# Table of band gap, electron affinity and ionisation energy for films that contain phosphorus

Included here are 9 films that contain phosphorus, each with its band gap, electron affinity and ionisation energy. The calculations were carried out in CP2K 2026.2 at the LDA level. The calculations use structures previously relaxed with a different method, PBE.

```
crystal            crystal structure    film  band gap (eV)  electron affinity (eV)  ionisation energy (eV)
Al2AsP(100)                    P-4m2   6.0 Å          0.304                    5.23                    5.54
K2Pb2SbP(11-20)                 P3m1   8.9 Å          0.380                    3.45                    3.83
AlGaPN(11-20)                   P3m1   7.0 Å          1.396                    4.02                    5.42
GaAlP2(11-20)                   P3m1  11.7 Å          1.421                    4.28                    5.71
Al3Ga2As2P3(100)                Imm2   4.0 Å          2.007                    3.83                    5.84
GaInAsP(100)                  Pmn2_1   6.2 Å          0.563                    4.76                    5.32
In3AsP2(11-20)                  P3m1   6.4 Å          0.583                    4.70                    5.28
AlGa2P3(010)                    Imm2  11.7 Å          1.069                    4.56                    5.63
Ga6Sb3AsP2(10-10)               P31m  12.5 Å          0.498                    4.30                    4.80
```

The highest ionisation energy in the table belongs to Al3Ga2As2P3(100) (5.84 eV), and the lowest to K2Pb2SbP(11-20) (3.83 eV). On the whole, ionisation energy and band gap rise together: where the ionisation energy is higher, the band gap tends to be larger as well. One counter-example is Al2AsP(100), whose ionisation energy of 5.54 eV is higher than the 5.28 eV of In3AsP2(11-20). Even so, its band gap is smaller, at 0.304 eV compared with 0.583 eV. Averaged over the 5 entries that contain aluminium, the ionisation energy is 5.63 eV, compared with 4.81 eV for the rest.